This table gives volume per atom and density for 8 crystals of space group Imma. The values are not measured. They were calculated with PET-OMAD-S, using UPET 0.3.1. Only the mean atomic mass does not come from the calculations. It is computed from the formula.

| crystal | volume per atom (Å³) | mean atomic mass (u) | density (g/cm³) |
|---|---|---|---|
| WSnTe4 | 31.3 | 135.49 | 7.19 |
| Pb2SeS | 27.1 | 131.36 | 8.05 |
| WSnSe4 | 25.1 | 103.07 | 6.83 |
| WSnS4 | 22.2 | 71.80 | 5.38 |
| WS3 | 18.9 | 70.00 | 6.17 |
| ScAlGa | 17.2 | 47.22 | 4.56 |
| ZrTaMn | 16.7 | 109.04 | 10.85 |
| Mg2SiO4 | 9.7 | 20.10 | 3.45 |

The largest volume per atom in the table belongs to WSnTe4 (31.3 Å³), and the smallest to Mg2SiO4 (9.7 Å³). In general, the mean atomic mass is higher where the volume per atom is larger, although there are exceptions.

Compare WSnS4 and ZrTaMn. WSnS4 has the larger volume per atom, 22.2 Å³ against 16.7 Å³. Its mean atomic mass, however, is lower: 71.80 u against 109.04 u. For the 3 crystals that contain tin, the mean volume per atom is 26.2 Å³, compared with 17.9 Å³ for the others. The series WSnS4 22.2 Å³, WSnSe4 25.1 Å³, WSnTe4 31.3 Å³ differs in one element only, which moves down a group of the periodic table. Along the series the volume per atom increases at every step.